For 7 films with (110) faces I computed surface energy, mean nearest-neighbour distance and density of states near the Fermi level at the PBEsol level in GPAW. The table gives the values.

```
crystal	crystal structure	film	surface energy (J/m²)	mean nearest-neighbour distance (Å)	DOS within 0.2 eV of the Fermi level (states/eV per atom)
Ta(110)	bcc	9.3 Å	2.574	2.765	1.28
LiSc2Pt(110)	Heusler	6.9 Å	1.379	2.771	1.20
TiAl2Cu(110)	P4/mmm	6.0 Å	1.624	2.595	0.79
Ca(110)	fcc	9.6 Å	0.597	3.813	1.47
TaNbC2(110)	P4/mmm	6.7 Å	1.777	2.148	0.41
ScAl(110)	CsCl type	7.1 Å	1.528	2.897	1.04
Cu(110)	fcc	3.8 Å	1.890	2.436	0.37
```

The largest value of density of states near the Fermi level in this set, 1.47 states/eV per atom, is that of Ca(110). The smallest, 0.37 states/eV per atom, is that of Cu(110). Sorting by density of states near the Fermi level shows a tendency: the crystals with a higher density of states near the Fermi level mostly have a larger mean nearest-neighbour distance. Ta(110) and ScAl(110) are an exception. Ta(110) has the higher density of states near the Fermi level (1.28 states/eV per atom against 1.04 states/eV per atom). Yet its mean nearest-neighbour distance is smaller, at 2.765 Å against 2.897 Å.